Listed below are 11 point defects in crystals that contain nitrogen together with their change in volume per atom and distance to the site's neighbours, as calculated in tblite 0.8.0 at the GFN1-xTB level.

| crystal | crystal structure | defect | change in volume (%) | mean distance to neighbours (Å) |
|---|---|---|---|---|
| HfTi5N6 | P2/m | 10% Pb | 4.55 | 2.40 |
| Ti4CN3 | Pmmm | 16.7% Cl | 9.24 | 2.39 |
| Ti4C3N | Pm-3m | P-doped, cell of 32 atoms | 3.58 | 2.34 |
| B4AsN3 | Pmm2 | 25% Ge | 43.01 | 2.30 |
| Ti6C5N | P-3m1 | 16.7% Hf | 3.68 | 2.29 |
| Ti3CN2 | C2/m | F-doped, cell of 36 atoms | 1.22 | 2.25 |
| Sc2Ga5InN8 | P-42m | Zn-doped, cell of 32 atoms | 5.71 | 2.16 |
| SiN2 | Pa-3 | Na-doped, cell of 48 atoms | 1.33 | 2.12 |
| ScTi3N4 | Cmmm | 12.5% C | 1.08 | 2.12 |
| ZrTi4N5 | I4/m | C-doped, cell of 30 atoms | 0.76 | 2.11 |
| B2AsN | C2/m | 25% O, +3% biaxial strain in the (010) plane | 0.87 | 1.58 |

As a general trend, a crystal with a larger distance to the site's neighbours tends to have a larger change in volume per atom too. The trend does not hold for HfTi5N6 with 10% Pb and B4AsN3 with 25% Ge. Although the distance to the site's neighbours of HfTi5N6 with 10% Pb is larger (2.40 Å against 2.30 Å), its change in volume per atom of 4.55 % is smaller than the 43.01 % of B4AsN3 with 25% Ge. The largest distance to the site's neighbours in the table belongs to HfTi5N6 with 10% Pb, at 2.40 Å, and the smallest to B2AsN with 25% O, at 1.58 Å.